**Calculated gap between filled and empty levels and outward shift of the neighbours of point defects in crystals that contain magnesium**

The table below lists the gap between filled and empty levels and outward shift of the neighbours of 16 point defects in crystals that contain magnesium, calculated with PBEsol in Quantum ESPRESSO 7.5.

```
crystal     crystal structure                                                     defect  gap between filled and empty levels (eV)  mean outward shift of neighbours (Å)
Mg2CdO3                I4/mmm        O vacancy (next to 4 Cd and 2 Mg), cell of 29 atoms                                       1.5                                −0.094
MgV2O6                   C2/m                                V vacancy, cell of 26 atoms                                       0.0                                −0.047
MgSb2O6              P4_2/mnm                        Sb-on-Mg antisite, cell of 36 atoms                                       0.0                                 0.097
MgZn3O4                    Pm                  O vacancy (site 4 of 4), cell of 31 atoms                                       2.1                                −0.147
MgCrO4                   Cmcm                        Mg-on-Cr antisite, cell of 36 atoms                                       0.0                                 0.038
MgZnCd3Te5                 Cm          Mg-on-Cd antisite (site 2 of 3), cell of 30 atoms                                       1.1                                −0.027
MgZn5O6                    Cm                  O vacancy (site 5 of 6), cell of 35 atoms                                       1.7                                −0.163
MgTiAlInN4               P3m1  N vacancy (next to 1 Al, 1 In and 3 Mg), cell of 31 atoms                                       0.0                                 0.052
MgSiO3                   C2/m                               Mg vacancy, cell of 29 atoms                                       0.0                                 0.015
Mg3Al2O6                  R3m                 Al vacancy (6-fold site), cell of 43 atoms                                       0.0                                 0.275
MgZn2O3                    R3                  O vacancy (site 3 of 4), cell of 23 atoms                                       1.6                                −0.211
Mg3H3N                  Pm-3m                                N vacancy, cell of 55 atoms                                       0.0                                 0.023
LiMgBi           half-Heusler                               Bi vacancy, cell of 23 atoms                                       0.0                                −0.055
MgSe                rock salt                               Se vacancy, cell of 31 atoms                                       0.6                                −0.098
MgGeO3                   C2/m        O vacancy (next to 3 Ge and 1 Mg), cell of 29 atoms                                       2.6                                −0.067
NaMgVO4                  Cmcm                         V-on-Mg antisite, cell of 28 atoms                                       0.3                                −0.075
```

Crystals with a larger gap between filled and empty levels tend to have a smaller outward shift of the neighbours. Comparing the O vacancy in MgGeO3 with the O vacancy in MgZn2O3 gives a counterexample. The gap between filled and empty levels is larger for the O vacancy in MgGeO3 (2.6 eV against 1.6 eV), while the outward shift of the neighbours is larger (−0.067 Å against −0.211 Å). Another exception concerns the Mg-on-Cd antisite in MgZnCd3Te5 and the Bi vacancy in LiMgBi. Of the two, the Mg-on-Cd antisite in MgZnCd3Te5 has the larger gap between filled and empty levels, 1.1 eV as opposed to 0.0 eV. Its outward shift of the neighbours, however, is larger than that of the Bi vacancy in LiMgBi, at −0.027 Å against −0.055 Å. The largest outward shift of the neighbours in the table belongs to the Al vacancy in Mg3Al2O6, at 0.275 Å. The smallest belongs to the O vacancy in MgZn2O3, at −0.211 Å.